This table covers 9 films with (10-10) faces that contain carbon and gives density of states near the Fermi level and work function for each. The values come from LDA calculations run in SIESTA 5.4.2. All crystal structures had been relaxed with PBE before these calculations.

| crystal | crystal structure | film | DOS within 0.2 eV of the Fermi level (states/eV per atom) | work function (eV) |
|---|---|---|---|---|
| Ta4W2C3(10-10) | – | 8 Å, W at the surface | 0.663 | 3.788 |
| Ta2C(10-10) | – | 8 Å, Ta at the surface | 0.835 | 3.332 |
| TiNbC2(10-10) | R-3m | 3.6 Å | 0.385 | 3.717 |
| TiVC2(10-10) | R-3m | 3.5 Å | 0.423 | 3.951 |
| Ta4Nb2C3(10-10) | – | 8 Å, Nb at the surface | 0.757 | 2.985 |
| TiNb2CN2(10-10) | P-3m1 | 10.7 Å | 0.417 | 3.965 |
| NbC(10-10) | P6_3/mmc | 9.6 Å | 0.586 | 3.991 |
| RbC8(10-10) | P6/mmm | 12.9 Å | 0.513 | 2.640 |
| Nb4W2C3(10-10) | – | 8 Å, W at the surface | 0.764 | 3.965 |

The density of states near the Fermi level of Ta2C(10-10) is the highest here, at 0.835 states/eV per atom. That of TiNbC2(10-10) is the lowest, at 0.385 states/eV per atom. No clear link between work function and density of states near the Fermi level appears here. In work function, TiVC2(10-10) and Nb4W2C3(10-10) are close, at 3.951 eV and 3.965 eV. In density of states near the Fermi level they are far apart, at 0.423 states/eV per atom and 0.764 states/eV per atom.